**Computed mean nearest-neighbour distance and density, crystals that contain indium**

Scope: 16 crystals that contain indium. Quantities: mean nearest-neighbour distance and density. Method: PBEsol, run in GPAW. No calculation is needed for the mean atomic mass, which follows from the formula.

| crystal | structure | mean atomic mass (u) | mean nearest-neighbour distance (Å) | density (g/cm³) |
|---|---|---|---|---|
| InBi | CsCl type | 161.9 | 3.306 | 9.67 |
| In4CuPd | I422 | 104.9 | 2.769 | 8.97 |
| InCuW2O8 | C2/c | 56.2 | 1.891 | 8.13 |
| In2Co3S2 | R-3m | 67.2 | 2.284 | 7.37 |
| InAuSe2 | P-4m2 | 117.4 | 2.591 | 7.18 |
| InMo3Se3 | P6_3/m | 91.4 | 2.692 | 7.16 |
| Ti4InGeC2 | P-6m2 | 50.4 | 2.292 | 6.05 |
| In5BiSb4 | Imm2 | 127.0 | 2.821 | 6.04 |
| InBiS2 | P-6m2 | 97.0 | 2.697 | 5.82 |
| In2SbAs | R3m | 106.6 | 2.679 | 5.69 |
| In3As2P | Imm2 | 87.5 | 2.574 | 5.36 |
| AlIn7Sb5P3 | P3m1 | 95.8 | 2.639 | 5.30 |
| AlGaIn2SbAs3 | Amm2 | 84.1 | 2.542 | 5.21 |
| InCuBr4 | R-3m | 83.0 | 2.366 | 5.17 |
| GaInS3 | C2/m | 56.1 | 2.351 | 4.32 |
| Rb2InAgBr3Cl3 | Fmm2 | 74.0 | 2.809 | 4.15 |

Crystals with a higher mean atomic mass mostly have a larger mean nearest-neighbour distance as well. Compare InAuSe2 and Rb2InAgBr3Cl3. The mean atomic mass is 117.4 u for InAuSe2 and 74.0 u for Rb2InAgBr3Cl3, and the mean nearest-neighbour distance is 2.591 Å for InAuSe2 and 2.809 Å for Rb2InAgBr3Cl3. The crystal with the higher mean atomic mass thus has the smaller mean nearest-neighbour distance, against the tendency. InBi has the largest mean nearest-neighbour distance in the table, 3.306 Å, and InCuW2O8 the smallest, 1.891 Å.